This table collects calculated volume per atom, density and formation energy for 9 crystals that contain germanium. The method throughout is optPBE-vdW, and the program is VASP. Unlike the other columns, the mean atomic mass was not calculated but simply taken from the formula.

| crystal | structure | mean atomic mass (u) | volume per atom (Å³) | density (g/cm³) | formation energy (eV/atom) |
|---|---|---|---|---|---|
| VGe2 | I4/mmm | 65.40 | 15.1 | 7.2 | -0.06 |
| VMoGe4 | Cmme | 72.90 | 15.3 | 7.9 | -0.06 |
| Ru2SiGe | P3m1 | 75.71 | 13.5 | 9.3 | -0.31 |
| MoGe2 | I4/mmm | 80.40 | 15.6 | 8.6 | -0.06 |
| BaCuGe3 | I4mm | 83.75 | 22.1 | 6.3 | -0.37 |
| ZnAg2GeTe4 | I-4 | 108.02 | 31.9 | 5.6 | -0.16 |
| ZnAgAuGeTe4 | P2 | 119.16 | 31.7 | 6.2 | -0.13 |
| ZnAu2GeTe4 | I-4 | 130.29 | 31.4 | 6.9 | -0.11 |
| Pt6SiGe2 | P-62m | 149.31 | 15.7 | 15.8 | -0.40 |

Broadly, the volume per atom moves against the density: a higher density mostly goes with a smaller volume per atom. Compare Pt6SiGe2 with VGe2: the density of Pt6SiGe2 is higher (15.8 g/cm³ against 7.2 g/cm³), while its volume per atom is larger (15.7 Å³ against 15.1 Å³). This runs against the tendency. Pt6SiGe2 has more volume per atom than VGe2 and is still denser. The heavier atoms of Pt6SiGe2, with a mean mass of 149.31 u compared with 65.40 u, account for this, since density is mean atomic mass divided by volume per atom. Averaged over the 3 crystals that contain tellurium, the density is 6.2 g/cm³, compared with 9.2 g/cm³ for the rest. The highest density in the table belongs to Pt6SiGe2 (15.8 g/cm³). The lowest density belongs to ZnAg2GeTe4 (5.6 g/cm³).